### Density and volume per atom for a set of crystals of space group P4/mmm that contain sulfur

We calculate the density and volume per atom of 12 crystals of space group P4/mmm that contain sulfur. We use PBE and run the calculations in VASP 6.6.1. The table below shows the results. The mean atomic mass is not a calculated result. It follows from the formula alone.

| crystal | density (g/cm³) | volume per atom (Å³) | mean atomic mass (u) |
|---|---|---|---|
| BeS | 2.524 | 13.51 | 21 |
| BiS7 | 4.445 | 20.24 | 54 |
| InCdS2O | 4.809 | 21.23 | 61 |
| SiGe2S | 3.977 | 21.44 | 51 |
| ZnSnS2 | 4.718 | 21.84 | 62 |
| TlAgS2 | 6.776 | 23.06 | 94 |
| Hf2WS2 | 8.560 | 23.47 | 121 |
| GaHgS | 6.919 | 24.19 | 101 |
| Y3S | 4.740 | 26.17 | 75 |
| InAgS | 4.819 | 29.26 | 85 |
| MoPbS4 | 4.014 | 29.74 | 72 |
| InAsS4 | 2.420 | 36.36 | 53 |

As a rule, a higher density comes with a higher mean atomic mass. The rule is a tendency, not a law. An exception is InCdS2O against MoPbS4. Its density is higher (4.809 g/cm³ against 4.014 g/cm³), yet its mean atomic mass is lower (61 u against 72 u). Each atom of MoPbS4 occupies more space than one of InCdS2O, at 29.74 Å³ against 21.23 Å³. This explains the lower density of MoPbS4, even though its atoms are heavier.